### Table of density and volume per atom for crystals that contain germanium

We calculated the density and volume per atom of 7 crystals that contain germanium with r2SCAN, using the unnamed code, and collected the results in the table below. The mean atomic mass is not a calculated result. It follows directly from the formula.

```
crystal           density (g/cm³)  volume per atom (Å³)  mean atomic mass (u)
Si5Ge3 (Cm)                 3.533                  21.0                    45
RuGe (CsCl type)           10.590                  13.6                    87
CoNiRuGe6 (P3m1)            7.764                  15.6                    73
Ta3WSi4Ge4 (Cm)            10.419                  15.0                    94
Si3Ge (C2)                  3.443                  18.9                    39
Ge4TeSe2S5 (Cm)             4.701                  21.7                    61
VSiGe (I4mm)                6.216                  13.5                    51
```

On the whole, the density goes up with the mean atomic mass: where the mean atomic mass is higher, the density is mostly higher too. One exception is Ta3WSi4Ge4 compared with RuGe: Ta3WSi4Ge4 has the higher mean atomic mass of the two (94 u against 87 u), yet its density is lower (10.419 g/cm³ against 10.590 g/cm³). The density is highest for RuGe (10.590 g/cm³) and lowest for Si3Ge (3.443 g/cm³).